Each row is one of 10 crystals that contain strontium, with its calculated band gap and mean nearest-neighbour distance. The method was WC, and the program was SIESTA 5.4.2.

```
crystal,band gap (eV),mean nearest-neighbour distance (Å)
Sr3PbO (Pm-3m),0.000,2.77
Sr3BiN (Pm-3m),0.154,2.80
SrSnO3 (R-3c),1.591,2.16
SrGe4 (I4/mmm),0.000,2.79
SrMgF4 (P4/mmm),5.712,2.28
SrGe2 (CdI2 type),0.000,2.78
Sr2SO (R-3m),2.214,2.72
SrPb3 (Cu3Au type),0.000,3.52
Sr3AsN (Pm-3m),0.365,2.74
SrSnO3 (Imma),1.569,2.16
```

Crystals with a larger mean nearest-neighbour distance tend to have a smaller band gap. Sr3BiN and Sr3PbO go against this. Sr3BiN has the larger mean nearest-neighbour distance (2.80 Å against 2.77 Å) but the larger band gap (0.154 eV against 0.000 eV). Sr2SO and SrSnO3 (Imma) are another exception. Sr2SO has the larger mean nearest-neighbour distance, 2.72 Å against 2.16 Å. Yet its band gap is larger, 2.214 eV against 1.569 eV.